This section reports the formation energy, density, band gap and volume per atom of 8 crystals that contain oxygen. The values were computed at the PBE+D3(BJ) level using Quantum ESPRESSO 7.5.

```
crystal        structure  formation energy (eV/atom)  density (g/cm³)  band gap (eV)  volume per atom (Å³)
AuHg3SO             Pmm2                      −0.021             10.9           0.00                 21.52
Sr2MgCu2Bi2O8     I4/mmm                      −1.617              7.0           0.00                 13.78
GaAuO2              P4mm                      −0.364              9.4           0.00                 13.18
Au2Hg6SO3           Pmm2                      −0.019             11.3           0.00                 20.58
Bi2SBr2O           P-4m2                      −0.832              7.4           1.15                 23.29
HgO               P3_221                      −0.332             10.6           1.22                 16.96
SrO            NiAs type                      −2.767              5.1           3.11                 16.75
H3OF                Pnma                      −1.363              1.5           6.87                  8.25
```

In general, the density falls as the band gap rises, though not in every case. The tendency does not hold for HgO and Sr2MgCu2Bi2O8: HgO has the larger band gap, 1.22 eV against 0.00 eV, but a higher density, 10.6 g/cm³ against 7.0 g/cm³. The mean band gap is 0.00 eV for the 3 crystals that contain gold. It is 2.47 eV for all other crystals in the table.